**Crystals of space group P-1 that contain nitrogen: effective electron mass, lattice parameter b, volume per atom and lattice parameter c**

Below you'll find 7 crystals of space group P-1 that contain nitrogen with their effective electron mass, lattice parameter b, volume per atom and lattice parameter c. These are calculated values. The method was r2SCAN+rVV10, run in the unnamed code.

```
crystal          electron mass (mₑ)  b (Å)  volume per atom (Å³)  c (Å)
PbH22C16Br6N2F2                 2.5   8.08                  12.3  11.02
SnH22C16Br6N2F2                 2.5   8.05                  12.2  10.96
SiH22C16Br6N2F2                 2.2   8.00                  11.7  10.77
H5C5SN3                         2.5   7.12                  10.3   7.48
TeH5C5N3                        1.2   6.60                  12.0   8.24
H5C5N3O                         2.1   5.66                   9.2   9.72
H3C4S2NO                        0.9   5.45                  12.0  10.54
```

Crystals with a larger volume per atom mostly have a larger lattice parameter c as well. It is a tendency, not a strict rule. TeH5C5N3 is one case that doesn't fit. Its volume per atom of 12.0 Å³ is larger than the 11.7 Å³ of SiH22C16Br6N2F2. Its lattice parameter c of 8.24 Å is smaller than the 10.77 Å of SiH22C16Br6N2F2.